For 7 crystals that contain niobium, we calculated the band gaps with mBJ, using VASP. The results are collected in the table below. The geometries were taken from a preceding relaxation with LDA. The mean atomic mass needs no calculation, since it follows from the chemical formula alone.

```
crystal	structure	band gap (eV)	mean atomic mass (u)
K2Li8TaNbO10	P1	5.1	26
Li2TaNbO6	R3	4.5	38
LiNbO3	R3c	4.2	30
NaLiTaNbO6	R3	4.2	40
LiNbO3	R-3c	3.4	30
TaNbO5	Pm	2.9	51
LiTaNbAgO6	R3	2.1	48
```

The largest band gap in the table belongs to K2Li8TaNbO10 (5.1 eV), and the smallest to LiTaNbAgO6 (2.1 eV). The mean atomic mass and the band gap broadly move in opposite directions: a higher mean atomic mass usually goes with a smaller band gap. Li2TaNbO6 runs against this trend. Its mean atomic mass is higher than that of LiNbO3 (R3c) (38 u against 30 u), yet its band gap is larger (4.5 eV against 4.2 eV).